The table below lists 7 crystals that contain manganese with their net spin moment per atom outside the frozen 4f shells and volume per atom. All values were calculated with PBE in VASP.

```json
[
  {"crystal": "Pr2Mn5Si4", "structure": "Fmmm", "net moment per atom, without frozen 4f (μB)": 0.8, "volume per atom (Å³)": 16.5},
  {"crystal": "TbMn6P4", "structure": "P-6m2", "net moment per atom, without frozen 4f (μB)": 0.7, "volume per atom (Å³)": 12.6},
  {"crystal": "HoMn4As12", "structure": "Im-3", "net moment per atom, without frozen 4f (μB)": 0.3, "volume per atom (Å³)": 17.8},
  {"crystal": "Tb4Mn3C6", "structure": "R-3m", "net moment per atom, without frozen 4f (μB)": 0.2, "volume per atom (Å³)": 13.8},
  {"crystal": "Er2Mn17B3", "structure": "R-3m", "net moment per atom, without frozen 4f (μB)": 0.1, "volume per atom (Å³)": 12.1},
  {"crystal": "Dy2MnSi4", "structure": "Cmcm", "net moment per atom, without frozen 4f (μB)": 0.0, "volume per atom (Å³)": 18.9},
  {"crystal": "DyMn6Ge6", "structure": "P6/mmm", "net moment per atom, without frozen 4f (μB)": 0.0, "volume per atom (Å³)": 14.6}
]
```

Knowing the net spin moment per atom outside the frozen 4f shells of one of these crystals tells you little about its volume per atom.